In this exercise we look at 11 crystals of space group I-42m that contain arsenic. Their lattice parameter c, density and minimum direct gap were calculated with r2SCAN, using GPAW, and are listed in the table.

```
crystal     c (Å)  density (g/cm³)  minimum direct gap (eV)
In4SbAs2P   12.28              5.4                     0.23
Ga2CdSnAs4  11.78              5.5                     0.23
In4As3P     12.09              5.4                     0.33
Ga2CdGeAs4  11.37              5.4                     0.45
Ga4Sb3As    12.01              5.5                     0.50
Ga2CdSiAs4  11.20              5.1                     0.80
B4Sb3As     10.24              6.0                     0.97
Ga3AlAs4    11.36              4.9                     1.34
Al4Sb3As    12.08              4.1                     1.43
Al4SbAs2P   11.47              3.6                     1.55
Al4As3P     11.26              3.4                     1.83
```

On the whole, the minimum direct gap is smaller where the density is higher. B4Sb3As goes against this tendency. Its density is higher than that of In4SbAs2P (6.0 g/cm³ against 5.4 g/cm³), yet its minimum direct gap, 0.97 eV, is larger than the 0.23 eV of In4SbAs2P. Looking at the density column, the highest value belongs to B4Sb3As (6.0 g/cm³) and the lowest to Al4As3P (3.4 g/cm³).